The distance to the site's neighbours, substitution energy and density of states near the Fermi level of scandium-doped crystals

The distance to the site's neighbours, substitution energy and density of states near the Fermi level of 10 scandium-doped crystals are given in the table below. None of these values is measured: each was calculated with PBEsol in VASP 6.6.1.

```
crystal    crystal structure                      defect  mean distance to neighbours (Å)  substitution energy (eV)  DOS within 0.4 eV of the Fermi level (states/eV per atom)
NbCo4Mo                F-43m  Sc-doped, cell of 24 atoms                           2.7933                     -0.07                                                        1.6
TiBe12                I4/mmm  Sc-doped, cell of 52 atoms                           2.7041                      0.31                                                        0.2
TiNiSi2               P4/mmm  Sc-doped, cell of 32 atoms                           2.6516                      0.30                                                        0.5
YC2                   I4/mmm  Sc-doped, cell of 24 atoms                           2.5263                      0.45                                                        0.3
NbW2             cubic Laves  Sc-doped, cell of 24 atoms                           3.1250                     -0.79                                                        0.8
ZrBeB                  P-6m2  Sc-doped, cell of 24 atoms                           2.6287                      0.88                                                        0.5
ZrHfC2                P4/mmm  Sc-doped, cell of 32 atoms                           2.3241                      0.97                                                        0.2
Ti3CoCuRu               P4mm  Sc-doped, cell of 24 atoms                           2.8113                      0.18                                                        0.9
HfIr3             Cu3Au type  Sc-doped, cell of 32 atoms                           2.7703                      0.87                                                        0.8
VSiC2                    R3m  Sc-doped, cell of 28 atoms                           2.1657                     -0.63                                                        0.4
```

Crystals whose density of states near the Fermi level is higher mostly turn out to have a larger distance to the site's neighbours as well. Sc-doped VSiC2 and Sc-doped TiBe12 are a case where the tendency fails, since Sc-doped VSiC2 has the higher density of states near the Fermi level (0.4 states/eV per atom compared with 0.2 states/eV per atom) but a distance to the site's neighbours that is smaller (2.1657 Å compared with 2.7041 Å). A further exception is found with Sc-doped NbCo4Mo and Sc-doped NbW2. Here Sc-doped NbCo4Mo has the higher density of states near the Fermi level (1.6 states/eV per atom against 0.8 states/eV per atom), yet its distance to the site's neighbours is smaller than that of Sc-doped NbW2 (2.7933 Å against 3.1250 Å). Each defect is neutral, and its energy is calculated for atoms exchanged with the pure elements.